The values in the table were not taken from experiment but calculated with rigid-ion Morse in LAMMPS: they gave the lattice parameter c, mean nearest-neighbour distance and density of 9 crystals of space group I4_1md that contain oxygen.

```
crystal  c (Å)  mean nearest-neighbour distance (Å)  density (g/cm³)
TiGeO4   5.884                                1.907              5.1
SnSiO4   5.928                                1.841              5.7
SiGeO4   5.623                                1.831              5.1
ZrSiO4   6.025                                1.840              4.7
TiSiO4   5.746                                1.839              4.1
ZrTiO4   6.253                                1.981              4.8
TiSnO4   6.173                                1.978              5.7
ZrSnO4   6.415                                2.063              6.1
GeSnO4   6.054                                1.914              6.6
```

Reading down the column, we found the largest lattice parameter c for ZrSnO4 (6.415 Å) and the smallest lattice parameter c for SiGeO4 (5.623 Å). When the crystals were compared by mean nearest-neighbour distance and by lattice parameter c, a larger mean nearest-neighbour distance was mostly matched by a larger lattice parameter c. For TiGeO4 compared with ZrSiO4, the tendency was reversed. The mean nearest-neighbour distance was 1.907 Å against 1.840 Å, while the lattice parameter c was 5.884 Å against 6.025 Å, so TiGeO4 had the larger mean nearest-neighbour distance and still the smaller lattice parameter c. The values TiSiO4 5.746 Å, TiGeO4 5.884 Å, TiSnO4 6.173 Å showed the lattice parameter c rising at each step as one element was taken further down its group. The 3 crystals that contain zirconium had a mean lattice parameter c of 6.231 Å, against 5.901 Å for the rest.